**Change in volume per atom, distance to the site's neighbours and maximum gap near the Fermi level calculated for point defects in crystals that contain arsenic**

The values in the table were obtained from r2SCAN calculations in the unnamed code and cover the change in volume per atom, distance to the site's neighbours and maximum gap near the Fermi level of 21 point defects in crystals that contain arsenic.

\begin{tabular}{lrrrrr}
\hline
crystal & crystal structure & defect & change in volume (\%) & mean distance to neighbours (Å) & max. gap near the Fermi level (eV) \\
\hline
Ga5As2P3 & R3m & Pb-doped, cell of 30 atoms & 3.13 & 2.701 & 0.888 \\
AlGaIn2As2P2 & Fmm2 & Sn-doped, cell of 32 atoms & 2.38 & 2.632 & 0.790 \\
In7As4P3 & R3 & Se-doped, cell of 28 atoms & 2.26 & 2.749 & 0.319 \\
Al2Ga2As3P & P-4m2 & Pb-doped, +0.5\% biaxial strain in the (001) plane, cell of 32 atoms & 1.79 & 2.732 & 0.777 \\
Ga4In3As2P5 & Cm & 16.7\% Sn & 1.07 & 2.605 & 0.957 \\
AlGaBAs3 & P3m1 & In-doped, cell of 54 atoms & 0.99 & 2.540 & 0.440 \\
Al4As3P & Amm2 & Te-doped, cell of 64 atoms & 0.90 & 2.696 & 1.728 \\
Ga2AsP & P-4m2 & 5\% Hg & 0.89 & 2.543 & 1.362 \\
ZnCdSi2As4 & I-4 & Hg-doped, cell of 64 atoms & 0.71 & 2.631 & 1.183 \\
Zn2SiGeAs4 & I-4 & Al-doped, cell of 32 atoms & 0.54 & 2.436 & 1.006 \\
Al3In5As4P4 & Cm & Sn-doped, cell of 32 atoms & 0.50 & 2.607 & 0.974 \\
AlInAsP & R3m & Ge-doped, +3\% biaxial strain in the (0001) plane, cell of 28 atoms & 0.42 & 2.559 & 1.258 \\
LuAsO4 & I4\_1/amd & Ge-doped, cell of 48 atoms & 0.41 & 1.747 & 4.549 \\
ZnCdAs4 & F222 & Ge-doped, cell of 24 atoms & 0.16 & 2.537 & 0.568 \\
Mg2AsI & P3m1 & Li-doped, −0.75\% biaxial strain in the (0001) plane, cell of 36 atoms & 0.04 & 2.508 & 1.270 \\
BAs & zinc blende & C-doped, cell of 54 atoms & -0.34 & 2.072 & 0.771 \\
Al4In3As7 & R3m & P-doped, cell of 42 atoms & -0.50 & 2.434 & 1.200 \\
GaB5As6 & Cm & Si-doped, cell of 36 atoms & -0.68 & 2.044 & 0.508 \\
SrCd2AsP & P4mm & 8.33\% Ag & -0.75 & 2.879 & 1.119 \\
InAs & zinc blende & 6.25\% Re & -1.34 & 2.405 & 0.387 \\
In3AsP2 & Cm & 5.56\% Ru & -1.62 & 2.312 & 0.386 \\
\hline
\end{tabular}

The largest maximum gap near the Fermi level in the table was found for Ge-doped LuAsO4 (4.549 eV), the smallest maximum gap near the Fermi level for Se-doped In7As4P3 (0.319 eV). Comparing the distance to the site's neighbours with the maximum gap near the Fermi level gave no clear pattern for the crystals in the table.